We calculate the mean nearest-neighbour distance and lattice parameter c of 6 crystals of space group P-6 with MACE-MPA-0+D3(BJ), using MACE, and collect the values in the table below.

```
crystal	mean nearest-neighbour distance (Å)	c (Å)
Si3Pb3N8	1.8555	3.1370
Si3Ge3N8	1.7634	3.0042
Zr3Si3N8	1.8305	3.1796
Ti3Pt3Si2Ge	2.4838	3.6913
Ca3Ag3AsP2	2.7562	4.1608
Hf3Si3N8	1.8198	3.1397
```

Ca3Ag3AsP2 has the largest lattice parameter c in the table, 4.1608 Å, and Si3Ge3N8 has the smallest, 3.0042 Å. The mean nearest-neighbour distance and the lattice parameter c largely go together: a larger mean nearest-neighbour distance usually comes with a larger lattice parameter c. Compared with Zr3Si3N8, Si3Pb3N8 has a larger mean nearest-neighbour distance, 1.8555 Å against 1.8305 Å, but a lattice parameter c that is smaller, 3.1370 Å against 3.1796 Å.